Calculated density of states near the Fermi level and volume per atom of crystals of three elements

We start with a table of 9 crystals of three elements. Its columns show the density of states near the Fermi level and volume per atom, each calculated with GPAW 26.7.0 at the PBE level. With PBE, calculated volumes usually come out slightly too large, so the densities are slightly too low.

| crystal | structure | DOS within 0.2 eV of the Fermi level (states/eV per atom) | volume per atom (Å³) |
|---|---|---|---|
| TiRuSi2 | P4/mmm | 0.605 | 13.71 |
| PtIr3Si4 | P4mm | 0.550 | 14.29 |
| NiCu2Pt | F-43m | 0.997 | 12.84 |
| Zr3Ta3In4 | Amm2 | 0.806 | 21.20 |
| Ti2CoMo | P2/m | 1.013 | 14.53 |
| NiAg2Sn | Heusler | 0.542 | 17.29 |
| AgAuPb4 | I422 | 0.386 | 26.88 |
| Pd3IrSi4 | P4mm | 0.208 | 14.37 |
| NbV2Ga | Ama2 | 1.579 | 15.05 |

Of the crystals in the table, AgAuPb4 has the largest volume per atom, at 26.88 Å³, and NiCu2Pt has the smallest, at 12.84 Å³. For these crystals, the volume per atom and the density of states near the Fermi level do not appear to be related in any clear way. Although Ti2CoMo and Pd3IrSi4 are almost level in volume per atom (14.53 Å³ against 14.37 Å³), the density of states near the Fermi level of Ti2CoMo is 1.013 states/eV per atom and that of Pd3IrSi4 is 0.208 states/eV per atom.